## Formation energy, density of states near the Fermi level and volume per atom in crystals of space group P3m1

Listed are 13 crystals of space group P3m1 with their formation energy, density of states near the Fermi level and volume per atom, as calculated with PBE in SIESTA 5.4.2. The column for mean atomic mass reflects the formula alone, not the calculations. Calculations of this kind do not show whether all of these crystals can be made, and some exist only on paper.

| crystal | formation energy (eV/atom) | mean atomic mass (u) | DOS within 0.2 eV of the Fermi level (states/eV per atom) | volume per atom (Å³) |
|---|---|---|---|---|
| Ga4Sb3As | -0.1810 | 90 | 0.03 | 28.963 |
| AlSb2AsP2 | -0.0209 | 68 | 0.11 | 30.220 |
| Ge3Sn | 0.0830 | 84 | 0.14 | 27.618 |
| Hg2AsCl | -0.2869 | 128 | 0.15 | 31.488 |
| Nb2WCN2 | -0.9244 | 68 | 0.19 | 10.873 |
| InAuPd3Sn | -0.4386 | 125 | 0.42 | 17.767 |
| ZnInNiAs | -0.0706 | 78 | 0.44 | 18.118 |
| TaWMoP3 | -0.6639 | 92 | 0.45 | 15.094 |
| VSiSnC | 0.7415 | 52 | 0.50 | 18.302 |
| HfTiVN3 | -1.6536 | 53 | 0.51 | 10.146 |
| CrW3N4 | -0.3680 | 82 | 0.53 | 11.659 |
| CuPtIr | 0.0466 | 150 | 1.35 | 14.210 |
| FeNi2Ir3 | 0.0776 | 125 | 1.53 | 12.828 |

In most cases the volume per atom is smaller where the density of states near the Fermi level is higher. Although the density of states near the Fermi level of VSiSnC is higher than that of Nb2WCN2 (0.50 states/eV per atom against 0.19 states/eV per atom), its volume per atom is larger (18.302 Å³ against 10.873 Å³). A second deviation occurs between FeNi2Ir3 and HfTiVN3, where the higher density of states near the Fermi level belongs to FeNi2Ir3 (1.53 states/eV per atom against 0.51 states/eV per atom) but the volume per atom of FeNi2Ir3, 12.828 Å³, is larger than that of HfTiVN3, 10.146 Å³. FeNi2Ir3 has the highest density of states near the Fermi level in the table, at 1.53 states/eV per atom, and Ga4Sb3As the lowest, at 0.03 states/eV per atom. Averaged over the 4 crystals that contain arsenic, the density of states near the Fermi level is 0.18 states/eV per atom, compared with 0.62 states/eV per atom for the rest.